Table of band gaps: crystals of space group R3m

The band gaps of 7 crystals of space group R3m were computed with Quantum ESPRESSO, using PBEsol, and are shown in the following table. The crystal structures had been relaxed with rev-vdW-DF2 before these calculations. The mean atomic mass in the table is not a result of the calculations. It follows directly from the formula.

| crystal | mean atomic mass (u) | band gap (eV) |
|---|---|---|
| MgPbS2 | 74 | 1.20 |
| WSeS | 98 | 0.90 |
| GeSe | 76 | 0.42 |
| GeSb2Te2Se2 | 104 | 0.22 |
| ReSeS | 99 | 0.00 |
| SnSb2Te2S2 | 97 | 0.00 |
| Sc2Ge3Se6 | 71 | 0.00 |

Compare WSeS and SnSb2Te2S2. Their mean atomic mass is close (98 u against 97 u), their band gap is not (0.90 eV against 0.00 eV). Sorting the crystals by mean atomic mass does not bring the band gap into any recognisable order.